For 7 crystals that contain antimony, we calculated the minimum optical phonon frequency, elastic constant C44 and elastic constant C13 with AM05, using SIESTA. The results are collected in the table below.

\begin{tabular}{lrrrr}
\hline
crystal & structure & min. optical phonon at Γ (cm⁻¹) & C44 (GPa) & C13 (GPa) \\
\hline
NiSb & NiAs type & 137.62 & 74.9 & 92.8 \\
InCu2Sb & P-6m2 & 112.63 & 49.0 & 53.5 \\
Li2TaSbO6 & R-3 & 99.57 & 114.8 & 102.6 \\
Al2SbP & P-4m2 & 95.21 & 46.1 & 48.0 \\
Ga2SbP & P-4m2 & 68.65 & 47.1 & 42.0 \\
AlGaIn2Sb4 & P-42m & 41.71 & 30.4 & 27.9 \\
GaIn2Sb3 & P3m1 & 32.97 & 21.2 & 23.5 \\
\hline
\end{tabular}

The highest elastic constant C44 belongs to Li2TaSbO6, at 114.8 GPa. The lowest belongs to GaIn2Sb3, at 21.2 GPa. The elastic constant C13 and the elastic constant C44 broadly follow each other in this table: where one is higher, the other is mostly higher. An example that does not fit is Al2SbP, whose elastic constant C13 (48.0 GPa) is higher than that of Ga2SbP (42.0 GPa), although its elastic constant C44 (46.1 GPa) is lower than that of Ga2SbP (47.1 GPa). The 3 crystals that contain gallium have a mean elastic constant C44 of 32.9 GPa, the others one of 71.2 GPa.